Using UPET with PET-MAD-S 1.6+D3(BJ), the defect formation energy and maximum shift of a host atom were calculated for 8 hydrogen interstitials, and the results are collected in the table below.

| crystal | crystal structure | defect | defect formation energy (eV) | max. shift of a host atom (Å) |
|---|---|---|---|---|
| ScGa3C3 | P6_3/mmc | H interstitial, cell of 57 atoms | 0.44 | 0.14 |
| Al2Ga3InN6 | P3m1 | H interstitial, cell of 37 atoms | 0.63 | 0.19 |
| Mo4Se3S5 | Pm | H interstitial, cell of 25 atoms | 0.52 | 0.02 |
| GaIn2As3 | P3m1 | H interstitial, cell of 25 atoms | 0.91 | 0.45 |
| TaNbP2 | Cm | H interstitial, cell of 25 atoms | 0.08 | 0.04 |
| Ga4Se3S | P3m1 | H interstitial, cell of 33 atoms | 1.02 | 0.46 |
| Ga4Te2SeS | P3m1 | H interstitial, cell of 33 atoms | 1.11 | 0.67 |
| CdHgI4 | P-4m2 | H interstitial, cell of 25 atoms | 1.22 | 0.28 |

- Among these crystals, the defect formation energy is highest for the H interstitial in CdHgI4 (1.22 eV) and lowest for the H interstitial in TaNbP2 (0.08 eV).
- When the crystals are compared, those with a larger maximum shift of a host atom usually also show a higher defect formation energy, though there may be exceptions.
- The H interstitial in Ga4Se3S departs from this tendency: its maximum shift of a host atom is larger than that of the H interstitial in CdHgI4 (0.46 Å against 0.28 Å), yet its defect formation energy is lower (1.02 eV against 1.22 eV).

The defects are neutral, and their energies are given for atoms exchanged with the pure elements.